Band gaps for crystals of space group C2/m that contain oxygen: calculated values

For 10 crystals of space group C2/m that contain oxygen, we calculated band gaps with revPBE+D3(BJ) as implemented in CP2K, and the results are collected below. The structures used here had already been relaxed with PBEsol. The mean atomic mass simply comes from the formula and is not an output of the calculations.

| crystal | band gap (eV) | mean atomic mass (u) |
|---|---|---|
| La4AlCuO8 | 0.4 | 55.30 |
| Ga2O3 | 2.3 | 37.49 |
| Al3Cu2AgO6 | 1.6 | 34.33 |
| AlIn2Cu3O6 | 0.6 | 45.27 |
| Na2Cu2TeO6 | 2.0 | 36.06 |
| La4GaCuO8 | 0.5 | 58.35 |
| La4InCuO8 | 0.3 | 61.57 |
| Cu2Ag2TeO6 | 0.7 | 51.49 |
| Al2O3 | 4.7 | 20.39 |
| MgSiO3 | 4.4 | 20.08 |

The band gap and the mean atomic mass tend to move in opposite directions: where the band gap is larger, the mean atomic mass is mostly lower. Look at Ga2O3 and Al3Cu2AgO6 to see that the rule is not strict: Ga2O3 has a larger band gap (2.3 eV against 1.6 eV), but a higher mean atomic mass (37.49 u against 34.33 u).